# Calculated maximum zone-centre phonon frequency without LO shift and minimum optical phonon frequency, crystals that contain gold

Below: maximum zone-centre phonon frequency without LO shift and minimum optical phonon frequency for 16 crystals that contain gold, as calculated with EAM in LAMMPS.

```
crystal	max. phonon at Γ, no LO shift (cm⁻¹)	min. optical phonon at Γ (cm⁻¹)
Ni2Au (Immm)	226	117.23
AuPd3 (Cu3Au type)	190	111.06
Ni7Au (P4/mmm)	288	102.78
Cu2AgAu (P4/mmm)	209	91.60
CuAgAu2 (Heusler)	153	91.59
AuPt3 (Cu3Au type)	148	85.78
AlAuPd6 (P4/mmm)	269	85.37
CoAu3 (Cu3Au type)	161	84.75
Cu3Au2 (C2/m)	227	77.93
AuPd (R-3m)	168	69.95
Ta3Au (Pm-3n)	196	64.41
Au8Pt (I4/mmm)	114	62.37
Ta8Au (I4/mmm)	155	59.51
AuPd2 (CdI2 type)	174	58.81
FeNi4Au2 (R-3m)	285	33.60
AgAu2Pt (P2/m)	172	31.85
```

The highest maximum zone-centre phonon frequency without LO shift in the table was found for Ni7Au, at 288 cm⁻¹. The lowest maximum zone-centre phonon frequency without LO shift was that of Au8Pt, at 114 cm⁻¹. Comparing the minimum optical phonon frequency with the maximum zone-centre phonon frequency without LO shift gave no clear pattern for this set.